Calculated band gaps are tabulated for 13 crystals of space group I-42d. Calculations were done with PBE+D3(BJ) in VASP 6.6.1. The geometries used here come from an earlier relaxation with PBE. Mean atomic masses are taken from the formulas, not from the calculations.

```
crystal  band gap (eV)  mean atomic mass (u)
LiBS2             2.52                  20.5
RbPH2O4           5.38                  22.8
LiAgF2            1.34                  38.2
MgGeP2            1.48                  39.7
AgBS2             2.07                  45.7
GaCuS2            0.58                  49.3
ZnGeP2            1.14                  50.0
MgGeAs2           0.54                  61.7
AuBS2             1.35                  68.0
GaCuSe2           0.00                  72.8
AlCuTe2           1.02                  86.4
InAgSe2           0.00                  95.2
GaCuTe2           0.19                  97.1
```

The band gap goes up at some steps and down at others as one element moves down its group: GaCuS2 0.58 eV, GaCuSe2 0.00 eV, GaCuTe2 0.19 eV. Where the mean atomic mass is higher, the band gap is usually smaller. Against this trend, the band gap of AuBS2 (1.35 eV) is larger than that of GaCuS2 (0.58 eV), even though the mean atomic mass of AuBS2 (68.0 u) is higher than that of GaCuS2 (49.3 u). Averaged over the 3 crystals that contain phosphorus, the band gap is 2.67 eV. Over the remaining crystals it is 0.96 eV.